Values of formation energy and minimum direct gap for 10 crystals that contain bromine are given below. They were computed with ABINIT using PBE. Mean atomic masses are obtained from the formulas and are independent of the calculations.

\begin{tabular}{lrrr}
\hline
crystal & formation energy (eV/atom) & mean atomic mass (u) & minimum direct gap (eV) \\
\hline
Cs2BrCl (P4/mmm) & -1.898 & 95.29 & 4.4 \\
InBr (CsCl type) & -0.706 & 97.36 & 1.1 \\
K3I2Br (P-3m1) & -1.680 & 75.17 & 3.8 \\
In2BrCl (P4/mmm) & -0.757 & 86.25 & 1.1 \\
K2PtBr6 (Fm-3m) & -1.097 & 83.63 & 1.2 \\
KBr (rock salt) & -1.834 & 59.50 & 4.3 \\
CsPbBr3 (cubic perovskite) & -1.396 & 115.96 & 1.8 \\
TlBr (CsCl type) & -0.905 & 142.14 & 2.0 \\
KAgPdBr4 (Pmmm) & -0.770 & 81.86 & 0.9 \\
Tl2BrCl (P4/mmm) & -0.955 & 131.03 & 2.1 \\
\hline
\end{tabular}

In most cases, the higher the formation energy, the smaller the minimum direct gap. TlBr departs from the tendency relative to K2PtBr6: formation energy -0.905 eV/atom against -1.097 eV/atom, minimum direct gap 2.0 eV against 1.2 eV. Its minimum direct gap is thus larger although its formation energy is higher. Of all entries, InBr has the highest formation energy, at -0.706 eV/atom, and Cs2BrCl the lowest, at -1.898 eV/atom.